Films that contain magnesium: ionisation energy, minimum direct gap and electron affinity

We calculated ionisation energy, minimum direct gap and electron affinity for 10 films that contain magnesium with PBE, running CP2K. The values follow. The crystal structures were relaxed beforehand with r2SCAN.

```
crystal	crystal structure	film	ionisation energy (eV)	minimum direct gap (eV)	electron affinity (eV)
KMgBi(100)	P4/nmm	4.9 Å	3.1	0.8	2.3
MgSiN2(11-20)	R-3m	7.1 Å	4.3	1.4	2.9
Sr2MgWO6(100)	I4/m	8.3 Å	5.4	1.9	3.5
MgTiO3(001)	C2/m	12.7 Å	6.6	2.9	3.7
Mg4Zn3O7(001)	C2/m	13.4 Å	5.5	2.4	3.8
MgCdS2(11-20)	P3m1	10.2 Å	6.3	2.4	3.9
CaMg2Sb2(10-11)	P-3m1	17.7 Å	5.0	1.2	3.9
MgTi2O5(001)	Cmcm	15.0 Å	6.1	2.6	4.0
MgCd2S3(010)	Imm2	18.4 Å	6.3	1.9	4.4
MgC2(001)	I4/mmm	16.9 Å	6.9	2.4	4.8
```

At the ends of the minimum direct gap range stand KMgBi(100), with 0.8 eV, and MgTiO3(001), with 2.9 eV. Broadly, ionisation energy rises with minimum direct gap.

The tendency fails for Mg4Zn3O7(001) and MgCd2S3(010): minimum direct gap 2.4 eV against 1.9 eV, ionisation energy 5.5 eV against 6.3 eV. The crystal with the larger minimum direct gap, Mg4Zn3O7(001), has the lower ionisation energy. The tendency likewise fails for MgTi2O5(001) against MgC2(001): a larger minimum direct gap (2.6 eV against 2.4 eV) goes with a lower ionisation energy (6.1 eV against 6.9 eV).